## Band gap, mean nearest-neighbour distance and electron affinity of films with (11-20) faces that contain selenium

For 16 films with (11-20) faces that contain selenium, the band gap, mean nearest-neighbour distance and electron affinity were calculated with PBEsol, using VASP. The values are given in the table below.

| crystal | crystal structure | film | band gap (eV) | mean nearest-neighbour distance (Å) | electron affinity (eV) |
|---|---|---|---|---|---|
| Sn2PbTe2Se(11-20) | P3m1 | 6.6 Å | 0.34 | 2.822 | 4.1 |
| SnPbSeS(11-20) | R3m | 8.4 Å | 0.89 | 2.695 | 3.6 |
| MgHgTeSe(11-20) | P3m1 | 6.7 Å | 1.53 | 2.610 | 4.2 |
| Cd4Te2SeS(11-20) | R3m | 4.4 Å | 1.98 | 2.596 | 3.6 |
| InAgSe2(11-20) | P3m1 | 8.6 Å | 0.82 | 2.554 | 4.7 |
| MgSe(11-20) | wurtzite | 6.3 Å | 2.83 | 2.518 | 3.3 |
| Mg3ZnSe4(11-20) | R-3m | 7.6 Å | 1.25 | 2.513 | 3.9 |
| Cd2HgSeS2(11-20) | P3m1 | 4.2 Å | 1.70 | 2.477 | 4.0 |
| Mg4TeSeS2(11-20) | P3m1 | 6.3 Å | 2.57 | 2.453 | 3.2 |
| MgZn2Se3(11-20) | P3m1 | 6.1 Å | 2.16 | 2.419 | 3.6 |
| Zn4CdSe5(11-20) | R3m | 4.0 Å | 2.26 | 2.389 | 3.5 |
| ZnSe(11-20) | wurtzite | 4.0 Å | 2.77 | 2.365 | 3.2 |
| ZnBeCdSe3(11-20) | P3m1 | 5.9 Å | 1.96 | 2.329 | 3.9 |
| Zn3SeS2(11-20) | P3m1 | 7.7 Å | 2.26 | 2.291 | 3.7 |
| MgBeSe2(11-20) | P3m1 | 7.8 Å | 3.01 | 2.272 | 3.0 |
| Be4CdSe2S3(11-20) | R3m | 3.6 Å | 3.23 | 2.075 | 3.2 |

For most entries, a larger electron affinity is accompanied by a smaller band gap. This does not hold for ZnBeCdSe3(11-20) and SnPbSeS(11-20). The electron affinity of ZnBeCdSe3(11-20) is larger (3.9 eV against 3.6 eV), but its band gap is larger (1.96 eV against 0.89 eV).

A further exception is given by MgSe(11-20) and Mg4TeSeS2(11-20). The larger electron affinity is found for MgSe(11-20) (3.3 eV against 3.2 eV), yet its band gap (2.83 eV) is larger than that of Mg4TeSeS2(11-20) (2.57 eV). Be4CdSe2S3(11-20) is found to have the largest band gap in the table (3.23 eV), while Sn2PbTe2Se(11-20) has the smallest (0.34 eV). The 3 crystals that contain beryllium have a mean band gap of 2.73 eV, the others one of 1.80 eV.